Calculated minimum optical phonon frequency, density, formation energy and maximum zone-centre phonon frequency without LO shift of crystals that contain tellurium

We calculated the minimum optical phonon frequency, density, formation energy and maximum zone-centre phonon frequency without LO shift for 8 crystals that contain tellurium and collected the results in the table below. The method was PET-MAD-S 1.6, and the program was UPET 0.3.1.

| crystal | min. optical phonon at Γ (cm⁻¹) | density (g/cm³) | formation energy (eV/atom) | max. phonon at Γ, no LO shift (cm⁻¹) |
|---|---|---|---|---|
| ZnCd5TeSe5 (Cm) | 31.92 | 5.54 | -0.74 | 205.12 |
| Zn2TeS (P3m1) | 57.42 | 5.03 | -0.73 | 291.09 |
| CdPb3Te2Se2 (R3m) | 34.49 | 7.80 | -0.57 | 147.16 |
| Cd8Te4Se3S (C2/m) | 15.45 | 6.93 | -0.52 | 179.98 |
| AlGaTe3 (C2/m) | -42.26 | 5.47 | -0.39 | 279.22 |
| GaBiTeS2 (Imm2) | 20.58 | 4.65 | -0.39 | 373.14 |
| Ge2Pb2TeSe2S (P4/mmm) | -150.69 | 6.70 | -0.27 | 174.31 |
| Hg4TeSe3 (Cm) | 10.98 | 7.76 | -0.24 | 170.28 |

The density was highest for CdPb3Te2Se2 at 7.80 g/cm³ and lowest for GaBiTeS2 at 4.65 g/cm³. The maximum zone-centre phonon frequency without LO shift and the density tended to move in opposite directions. Crystals whose maximum zone-centre phonon frequency without LO shift was higher mostly had a density that was lower. The trend breaks for Cd8Te4Se3S and Ge2Pb2TeSe2S. Although the maximum zone-centre phonon frequency without LO shift of Cd8Te4Se3S is higher (179.98 cm⁻¹, compared with 174.31 cm⁻¹ for Ge2Pb2TeSe2S), the density of Cd8Te4Se3S is higher (6.93 g/cm³, compared with 6.70 g/cm³). The 5 crystals that contain selenium had a mean density of 6.95 g/cm³. For the other crystals the mean was 5.05 g/cm³.

When we read the phonon table, we treated every negative frequency as an imaginary one. An imaginary frequency indicated that the structure was not stable in this form.